**Density and volume per atom: values for crystals of space group R-3 that contain selenium**

The following entries cover 7 crystals of space group R-3 that contain selenium. Their density and volume per atom are calculated values, obtained with PBE+D3(BJ) in VASP.

| crystal | density (g/cm³) | volume per atom (Å³) |
|---|---|---|
| Hf2TiSe6 | 7.1 | 23.0 |
| SrSbSe3 | 4.7 | 31.6 |
| MgSbSe3 | 4.9 | 25.8 |
| Pt2SnSe6 | 8.4 | 21.6 |
| CaSbSe3 | 4.6 | 28.8 |
| TiPSe3 | 5.0 | 21.1 |
| BeSbSe3 | 5.5 | 22.1 |

The volume per atom and the density broadly move in opposite directions: where the former is larger, the latter is usually lower. One exception is Hf2TiSe6: its volume per atom of 23.0 Å³ is larger than the 21.1 Å³ of TiPSe3, but its density, 7.1 g/cm³, is higher than that of TiPSe3, 5.0 g/cm³. Although Hf2TiSe6 has the larger volume per atom, it is the denser of the two because its atoms are heavier on average, at 97.6 u against 63.2 u for TiPSe3. Density is mean atomic mass divided by volume per atom, so this accounts for the difference.